### Computed Fermi velocities across crystals that contain silver

Calculations with PBEsol in FLEUR MaX-R8.1 provided the Fermi velocities of 10 crystals that contain silver, which are summarized in the table below. Structural relaxation had been done separately, with PBE, prior to the calculations reported here. The mean atomic mass listed in the table is not a calculated result. It follows directly from the chemical formula.

```
crystal          mean Fermi velocity (×10⁵ m/s)  mean atomic mass (u)
Ag3W (I4/mmm)                              2.18                   127
AgInTe2 (R3m)                              3.32                   119
ScAg2 (I4/mmm)                             5.07                    87
NiAg3 (I4/mmm)                             5.47                    96
Al2CuAg (P-6m2)                            8.88                    56
Ag2Pd (Immm)                               9.81                   107
AlAg (WC type)                             9.98                    67
AgAuSn2 (P-3m1)                            9.99                   136
TlCdAg2 (Pmm2)                            10.00                   133
CuAg2Sn (P3m1)                            10.49                    99
```

The highest Fermi velocity in the table belongs to CuAg2Sn, at 10.49 ×10⁵ m/s, and the lowest to Ag3W, at 2.18 ×10⁵ m/s. For these crystals, knowing the mean atomic mass says little about the Fermi velocity.